# Crystals of space group P1: transverse speed of sound, bulk modulus and Poisson's ratio

The following table gives transverse speed of sound, bulk modulus and Poisson's ratio for 9 crystals of space group P1, as calculated by UPET at the PET-OMAD-S level. Calculations like these do not establish that every listed crystal can be made. Some are known only on paper.

| crystal | transverse speed of sound (km/s) | bulk modulus (GPa) | Poisson's ratio |
|---|---|---|---|
| Ta3Nb3P2N4 | 3.533 | 255.88 | 0.282 |
| Zr2HfSi3N8 | 3.649 | 149.68 | 0.282 |
| Si10Ge5Sn | 3.435 | 76.34 | 0.261 |
| CuAg3Ge2S6 | 1.869 | 64.36 | 0.379 |
| GaAg2BSe3S | 1.937 | 62.30 | 0.345 |
| Zn4Cd6Te3SeS6 | 1.988 | 56.25 | 0.336 |
| Si5Ge7P16 | 2.888 | 50.13 | 0.262 |
| CdPb3Te2SeS | 1.582 | 47.88 | 0.316 |
| Ge2SnPbBi4Te10 | 1.500 | 30.49 | 0.271 |

Crystals with a higher transverse speed of sound tend to have a higher bulk modulus. Si5Ge7P16 and CuAg3Ge2S6 do not follow this tendency. The transverse speed of sound of Si5Ge7P16 is higher (2.888 km/s vs. 1.869 km/s), yet its bulk modulus is lower than that of CuAg3Ge2S6 (50.13 GPa vs. 64.36 GPa). Among the crystals listed, transverse speed of sound is highest for Zr2HfSi3N8 and lowest for Ge2SnPbBi4Te10, with 3.649 km/s and 1.500 km/s respectively. The 3 crystals that contain silicon have a mean transverse speed of sound of 3.324 km/s. For the others, the mean is 2.068 km/s.